### Computed defect formation energy and gap between filled and empty levels of point defects in crystals that contain tellurium

The table lists 11 point defects in crystals that contain tellurium with their defect formation energy and gap between filled and empty levels. We calculated these values with r2SCAN, using VASP 6.6.1.

```
crystal      crystal structure                                                       defect  defect formation energy (eV)  gap between filled and empty levels (eV)
HgZnTe2                 P6_3mc                          Zn-on-Hg antisite, cell of 32 atoms                          -0.8                                       0.5
Ba2ZrTe2S2              I4/mmm                            He interstitial, cell of 36 atoms                           0.6                                       0.3
Mg2Zn3TeSe4                R3m            Te-on-Se antisite (site 4 of 4), cell of 40 atoms                           1.1                                       1.2
ReTeS                    F-43m                             H interstitial, cell of 25 atoms                           1.5                                       0.0
Sn3PbTe4                  Cmmm            Te-on-Sn antisite (site 1 of 2), cell of 32 atoms                           1.7                                       0.0
Hg6Te3Se2S                P3m1            Hg-on-Se antisite (site 2 of 2), cell of 36 atoms                           1.7                                       0.0
Pb2TeSe                     Cm            Te-on-Pb antisite (site 5 of 6), cell of 24 atoms                           2.1                                       0.0
Pb4TeSe3                  Cmmm  Se-on-Pb antisite (next to 4 Se and 2 Te), cell of 32 atoms                           2.2                                       0.2
Na2Cu2TeO6                C2/m                                 Cu vacancy, cell of 32 atoms                           2.6                                       0.0
Cs2TeCl6                 Fm-3m                          Te-on-Cl antisite, cell of 36 atoms                           2.9                                       0.0
PbTe                 rock salt                            Pb interstitial, cell of 33 atoms                           3.8                                       0.0
```

Crystals with a higher defect formation energy tend to have a smaller gap between filled and empty levels. The trend is not strict. The Se-on-Pb antisite in Pb4TeSe3 and the H interstitial in ReTeS run against this trend. The Se-on-Pb antisite in Pb4TeSe3 has the higher defect formation energy (2.2 eV against 1.5 eV). Yet its gap between filled and empty levels is larger (0.2 eV against 0.0 eV). Among these crystals, the defect formation energy is highest for the Pb interstitial in PbTe (3.8 eV). It is lowest for the Zn-on-Hg antisite in HgZnTe2 (-0.8 eV). All defects are neutral, and their energies are given for exchange of atoms with the pure elements.